# Debye temperature and Poisson's ratio of crystals that contain yttrium

Values of Debye temperature and Poisson's ratio for 17 crystals that contain yttrium follow. They were calculated with PET-OMat-S in UPET 0.3.1.

```
crystal,elastic Debye temperature (K),Poisson's ratio
YSc2Al3N6 (C2/m),755.9,0.21
YSc2N3 (P2_1/m),738.0,0.20
YSc2AlN4 (Cmmm),735.4,0.24
Y2Al3InN6 (C2/m),646.7,0.25
YSc2In2N5 (C2/m),556.0,0.26
Y4TaN5 (I4),544.7,0.19
YAlIn2N4 (Cmmm),506.2,0.29
YInN2 (Cm),476.6,0.27
YAl8Ru4 (I4/mmm),456.6,0.28
YScGaN3 (P3m1),450.8,0.36
YHfFe4 (F-43m),321.4,0.26
YS (rock salt),292.5,0.36
Li2Y2MgSn (P-6m2),275.8,0.27
YPt3B (R-3m),238.7,0.38
Y4MgScRh2 (R-3m),199.8,0.38
ErYCdHg (F-43m),187.0,0.31
LiYTe2 (R3m),104.0,0.40
```

As the Poisson's ratio rises, the Debye temperature mostly falls. The trend does not hold for YAlIn2N4 and YHfFe4. YAlIn2N4 has the higher Poisson's ratio, 0.29 against 0.26, but its Debye temperature is higher, 506.2 K against 321.4 K. The mean Debye temperature is 601.1 K among the 9 crystals that contain nitrogen and 259.5 K among the others.